For 9 crystals that contain germanium, we calculated volume per atom, density and formation energy with PBE, using Quantum ESPRESSO 7.5. The results are given in the following table. Note on the table: the mean atomic mass follows from the formula and is not an output of the calculations.

| crystal | volume per atom (Å³) | mean atomic mass (u) | density (g/cm³) | formation energy (eV/atom) |
|---|---|---|---|---|
| HfTa3Si2Ge2 (Pm) | 16.5 | 115.35 | 11.602 | −0.315 |
| GeSb2Te3Se (Imm2) | 32.3 | 111.13 | 5.712 | −0.062 |
| LaSiGe (I-4m2) | 23.1 | 79.88 | 5.741 | −0.660 |
| TaSi2Ge3 (P3m1) | 22.9 | 75.83 | 5.493 | 0.427 |
| SiGe9 (R3m) | 23.5 | 68.18 | 4.827 | 0.012 |
| NiPdSiGe (P2_1) | 14.5 | 66.46 | 7.625 | −0.398 |
| Cs2GeF6 (Fm-3m) | 21.6 | 50.27 | 3.860 | −2.810 |
| Ti4AlGeC2 (P-6m2) | 13.7 | 39.39 | 4.771 | −0.805 |
| Ge3C5 (P-43m) | 10.4 | 34.74 | 5.572 | 0.682 |

When the crystals are compared pairwise, the one with the larger volume per atom mostly has the higher mean atomic mass too. Against this trend, SiGe9 has a larger volume per atom than HfTa3Si2Ge2 (23.5 Å³ versus 16.5 Å³), and still the mean atomic mass of SiGe9 is lower: 68.18 u against 115.35 u. Among these crystals, GeSb2Te3Se has the largest volume per atom (32.3 Å³), while Ge3C5 has the smallest (10.4 Å³).